Each of the 14 films with (10-10) faces in the table was calculated with PBE using Quantum ESPRESSO, and the columns give their surface energy and work function.

```
crystal	crystal structure	film	surface energy (J/m²)	work function (eV)
CuPt(10-10)	R-3m	5.5 Å	1.788	5.096
WAs(10-10)	wurtzite	7.9 Å	-0.107	4.403
RuMoP(10-10)	P-62m	5.2 Å	2.499	4.211
ZrTaC2(10-10)	R-3m	4.7 Å	3.720	4.192
AlGa2N3(10-10)	P-3m1	10.3 Å	2.742	5.292
MgAl(10-10)	R-3m	6.2 Å	0.739	3.936
Co(10-10)	P6_3/mmc	4.3 Å	2.258	4.879
Ti(10-10)	P6/mmm	6.6 Å	2.477	3.582
AlCu(10-10)	R-3m	5.6 Å	1.038	4.380
TaN(10-10)	P-62m	7.5 Å	2.673	4.316
VN(10-10)	NiAs type	9.5 Å	2.031	4.229
Cu3Sn(10-10)	P6_3/mmc	9.7 Å	0.802	4.327
Sc2Pb(10-10)	P6_3/mmc	4.4 Å	1.028	3.709
Zr3VRu3Si2(10-10)	P-62m	5.7 Å	2.549	3.630
```

The largest work function in the table belongs to AlGa2N3(10-10) (5.292 eV), the smallest to Ti(10-10) (3.582 eV). For these crystals, the surface energy and the work function appear to be unrelated.